Calculated minimum direct gap and ionisation energy for films with (11-20) faces

The following table gives the minimum direct gap and ionisation energy for 13 films with (11-20) faces. These values come from PBE calculations carried out in CP2K 2026.2. Structural relaxation had been carried out with LDA before the present calculations.

| crystal | crystal structure | film | minimum direct gap (eV) | ionisation energy (eV) |
|---|---|---|---|---|
| Na2YTlF8(11-20) | – | 8 Å, Tl at the surface | 3.67 | 7.71 |
| Na2YSbF8(11-20) | – | 8 Å, Sb at the surface | 4.82 | 6.46 |
| GaAlP2(11-20) | P3m1 | 7.6 Å | 1.91 | 5.80 |
| Al2AsP(11-20) | P3m1 | 5.9 Å | 1.17 | 5.69 |
| Hg2AsI(11-20) | R3m | 6.7 Å | 1.63 | 5.39 |
| CdHgTeS(11-20) | P3m1 | 8.7 Å | 1.16 | 5.36 |
| Cd3Te2Se(11-20) | P3m1 | 6.7 Å | 1.68 | 5.24 |
| Ga5AsP2N2(11-20) | R3m | 7.2 Å | 1.07 | 5.21 |
| Al2CO(11-20) | P-6m2 | 8.6 Å | 2.90 | 5.20 |
| Ga2AsP(11-20) | R3m | 5.8 Å | 0.51 | 5.19 |
| GaInAsN(11-20) | R3m | 5.6 Å | 0.66 | 4.94 |
| Pb2TeSe(11-20) | R-3m | 4.4 Å | 1.32 | 4.60 |
| ScNbCo2Sb2(11-20) | R3m | 4.2 Å | 0.25 | 3.93 |

The ionisation energy mostly increases together with the minimum direct gap. Al2CO(11-20) departs from this trend. Its minimum direct gap is larger than that of Al2AsP(11-20) (2.90 eV against 1.17 eV), yet its ionisation energy is lower (5.20 eV against 5.69 eV). The comparison of Pb2TeSe(11-20) with Ga5AsP2N2(11-20) gives another counterexample. Of the two, Pb2TeSe(11-20) has the larger minimum direct gap, 1.32 eV against 1.07 eV. Its ionisation energy, however, is lower than that of Ga5AsP2N2(11-20), 4.60 eV against 5.21 eV. Of the crystals in the table, Na2YTlF8(11-20) has the highest ionisation energy (7.71 eV) and ScNbCo2Sb2(11-20) the lowest ionisation energy (3.93 eV).